**Computed net spin moments per atom across crystals of four elements**

Using VASP 6.6.1 with r2SCAN, we obtained the net spin moments per atom of 10 crystals of four elements, listed below. Structural relaxation was done separately, with PBE+U. The mean atomic mass is set by the formula, not by the calculations.

| crystal | structure | net moment per atom (μB) | mean atomic mass (u) |
|---|---|---|---|
| FeHgBO4 | Ccc2 | 0.000 | 47.3 |
| Sr4TaMnO8 | Cmmm | 0.000 | 51.0 |
| Mn3PbSO8 | Fdd2 | 0.000 | 40.9 |
| Ba4CrMo2O12 | R-3m | 0.105 | 51.9 |
| Sr4TiV2O10 | I4/mmm | 0.118 | 38.8 |
| Ca2MnOsO6 | I4/m | 0.212 | 42.1 |
| Sr2MnGa3O8 | P2_1 | 0.286 | 40.5 |
| Mg2Ta2Co2O9 | P-3c1 | 0.400 | 44.8 |
| CaZn3Cr4O12 | Im-3 | 0.400 | 31.8 |
| Ba3LaFeO6 | R-3c | 0.455 | 63.9 |

No clear trend links the mean atomic mass to the net spin moment per atom within this table. With almost equal mean atomic masses of 40.9 u and 40.5 u, Mn3PbSO8 and Sr2MnGa3O8 still differ clearly in net spin moment per atom: 0.000 μB against 0.286 μB.